Using PBEsol+DMFT in w2dynamics, we calculated the maximum lasting d-shell moment and maximum instantaneous d-shell moment of 11 crystals that contain manganese, and the results are listed below. The geometries come from an earlier relaxation with r2SCAN. The DMFT results are for the paramagnetic state at 600 K. The column for mean atomic mass is taken from the formula of each crystal, not from the calculations.

```
crystal      structure  max. lasting moment of a d shell (μB)  max. instantaneous moment of a d shell (μB)  mean atomic mass (u)
MnO           P4_2/mmc                                    4.7                                        4.764                    35
Sc3MnS4          Pm-3m                                    3.9                                        3.998                    40
Mn3WO6             R-3                                    4.8                                        4.843                    44
Sr3Mn2O5          Immm                                    4.6                                        4.634                    45
MnAlCo2          Pm-3m                                    3.4                                        3.618                    50
Mn8Co4Si3Ge      P-43m                                    2.9                                        3.175                    52
Mn8Co4SiGe3      P-43m                                    3.4                                        3.578                    58
Ti2MnCoSb2         R3m                                    2.1                                        2.617                    76
MnCoAuGe         F-43m                                    3.8                                        3.892                    96
MnIr            P4/mmm                                    3.0                                        3.344                   124
MnAu2Sn        Heusler                                    3.8                                        3.921                   142
```

At the top end of the maximum lasting d-shell moment range sits Mn3WO6 with 4.8 μB, and at the bottom end sits Ti2MnCoSb2 with 2.1 μB. On the whole, maximum lasting d-shell moment and maximum instantaneous d-shell moment go together here: where the maximum lasting d-shell moment is larger, the maximum instantaneous d-shell moment is usually larger too. A mean maximum lasting d-shell moment of 4.7 μB applies to the 3 crystals that contain oxygen, against 3.3 μB for all other entries.

Whether every one of these crystals can be synthesised is not something these calculations answer, and a few are purely hypothetical.